### Computed substitution energy, maximum atomic spin moment and distance to the site's neighbours of selected tellurium-doped crystals

For 10 tellurium-doped crystals, the substitution energy, maximum atomic spin moment and distance to the site's neighbours were calculated with VASP 6.6.1 at the PBE level and are given in the table.

| crystal | crystal structure | defect | substitution energy (eV) | max. spin moment of an atom (μB) | mean distance to neighbours (Å) |
|---|---|---|---|---|---|
| LaClO | P4/nmm | Te-doped, cell of 24 atoms | 3.84 | 0.38 | 3.667 |
| MgCl2 | P4_2/mnm | Te-doped, −1% biaxial strain in the (001) plane, cell of 24 atoms | 3.57 | 0.46 | 2.752 |
| Cs2LiCl3 | Cmcm | Te-doped, cell of 24 atoms | 3.48 | 0.43 | 2.738 |
| Cs2HfCl6 | Fm-3m | Te-doped, cell of 36 atoms | 3.46 | 0.43 | 2.896 |
| Li4Br3Cl | Pm-3m | Te-doped, cell of 32 atoms | 3.15 | 0.39 | 2.893 |
| CsRb3ICl3 | Pm-3m | Te-doped, cell of 32 atoms | 2.72 | 0.42 | 3.539 |
| Cs2ZnBr4 | Pnma | Te-doped, cell of 28 atoms | 2.50 | 0.42 | 2.587 |
| Na3BrO | Pm-3m | Te-doped, cell of 40 atoms | 2.35 | 0.14 | 3.244 |
| LiI | NiAs type | Te-doped, cell of 48 atoms | 2.30 | 0.33 | 2.955 |
| CsMn2P2 | I4/mmm | Te-doped, cell of 25 atoms | 0.93 | 2.01 | 2.553 |

There is a tendency for the maximum atomic spin moment to be smaller in crystals whose distance to the site's neighbours is larger. This does not hold for Te-doped LaClO and Te-doped Na3BrO: Te-doped LaClO has the larger distance to the site's neighbours of the two, 3.667 Å compared with 3.244 Å, while its maximum atomic spin moment of 0.38 μB is larger than the 0.14 μB of Te-doped Na3BrO. For Te-doped Cs2ZnBr4 and Te-doped CsMn2P2, the distance to the site's neighbours is nearly the same (2.587 Å, 2.553 Å), whereas the maximum atomic spin moment is 0.42 μB for Te-doped Cs2ZnBr4 and 2.01 μB for Te-doped CsMn2P2. The energies listed are for neutral defects, where atoms are exchanged with the pure elements.